# Table of band gap, Young's modulus, density and formation energy for crystals of space group Fm-3m

VASP calculations at the PBEsol level gave the band gap, Young's modulus, density and formation energy of the 11 crystals of space group Fm-3m listed here.

| crystal | band gap (eV) | Young's modulus (GPa) | density (g/cm³) | formation energy (eV/atom) |
|---|---|---|---|---|
| BaSrNb2O6 | 0.000 | 236.3 | 6.35 | -2.9918 |
| CdPt7 | 0.000 | 195.9 | 20.00 | -0.1145 |
| Ba2FeTeO6 | 0.000 | 190.3 | 6.75 | -2.0027 |
| Sr2FeH6 | 1.152 | 86.8 | 3.97 | -0.5792 |
| Ba6AsPN2 | 0.000 | 68.3 | 5.26 | -0.7576 |
| Cs2VPbI6 | 0.511 | 26.1 | 5.14 | -1.0843 |
| Nb3Al | 0.000 | 21.4 | 7.43 | -0.0726 |
| K2PtCl6 | 1.696 | 21.3 | 3.52 | -1.2785 |
| Na3Au | 0.000 | 20.1 | 4.68 | -0.1201 |
| K2SnF6 | 5.448 | 18.0 | 3.40 | -2.7148 |
| Ba3Li | 0.000 | 8.8 | 3.61 | 0.1219 |

The highest Young's modulus belongs to BaSrNb2O6, the lowest to Ba3Li. Young's modulus and density mostly rise together here. Sr2FeH6 runs against this: its Young's modulus is higher than that of Nb3Al (86.8 GPa against 21.4 GPa), but its density is lower (3.97 g/cm³ against 7.43 g/cm³).

These results do not establish that each crystal can be made, and some of them exist only on paper.